# Crystals with the Heusler structure: lattice parameter a, maximum zone-centre phonon frequency without LO shift and density

The lattice parameter a, maximum zone-centre phonon frequency without LO shift and density of 11 crystals with the Heusler structure were calculated with UPET at the PET-OMAD-S level and are collected in the table.

```json
[
  {"crystal": "SrTlHg2", "a (Å)": 7.52, "max. phonon at Γ, no LO shift (cm⁻¹)": 111, "density (g/cm³)": 10.83},
  {"crystal": "HfInAg2", "a (Å)": 6.67, "max. phonon at Γ, no LO shift (cm⁻¹)": 141, "density (g/cm³)": 11.39},
  {"crystal": "AgPd2Bi", "a (Å)": 6.56, "max. phonon at Γ, no LO shift (cm⁻¹)": 143, "density (g/cm³)": 12.48},
  {"crystal": "MgInSn2", "a (Å)": 7.35, "max. phonon at Γ, no LO shift (cm⁻¹)": 145, "density (g/cm³)": 6.30},
  {"crystal": "TaNbRu2", "a (Å)": 6.28, "max. phonon at Γ, no LO shift (cm⁻¹)": 184, "density (g/cm³)": 12.78},
  {"crystal": "YCu2Sn", "a (Å)": 6.54, "max. phonon at Γ, no LO shift (cm⁻¹)": 187, "density (g/cm³)": 7.95},
  {"crystal": "TiAgPd2", "a (Å)": 6.26, "max. phonon at Γ, no LO shift (cm⁻¹)": 196, "density (g/cm³)": 10.00},
  {"crystal": "ScGaAg2", "a (Å)": 6.49, "max. phonon at Γ, no LO shift (cm⁻¹)": 215, "density (g/cm³)": 8.02},
  {"crystal": "Al2CuAg", "a (Å)": 6.15, "max. phonon at Γ, no LO shift (cm⁻¹)": 236, "density (g/cm³)": 6.43},
  {"crystal": "Sc2PdPt", "a (Å)": 6.52, "max. phonon at Γ, no LO shift (cm⁻¹)": 252, "density (g/cm³)": 9.39},
  {"crystal": "LiIn2Ir", "a (Å)": 6.45, "max. phonon at Γ, no LO shift (cm⁻¹)": 319, "density (g/cm³)": 10.63}
]
```

LiIn2Ir has the highest maximum zone-centre phonon frequency without LO shift in the table (319 cm⁻¹), and SrTlHg2 the lowest maximum zone-centre phonon frequency without LO shift (111 cm⁻¹). On the whole, the maximum zone-centre phonon frequency without LO shift is lower where the lattice parameter a is larger. The tendency does not hold for Sc2PdPt against TaNbRu2: the lattice parameter a is larger for Sc2PdPt (6.52 Å against 6.28 Å), whereas its maximum zone-centre phonon frequency without LO shift is higher (252 cm⁻¹ against 184 cm⁻¹).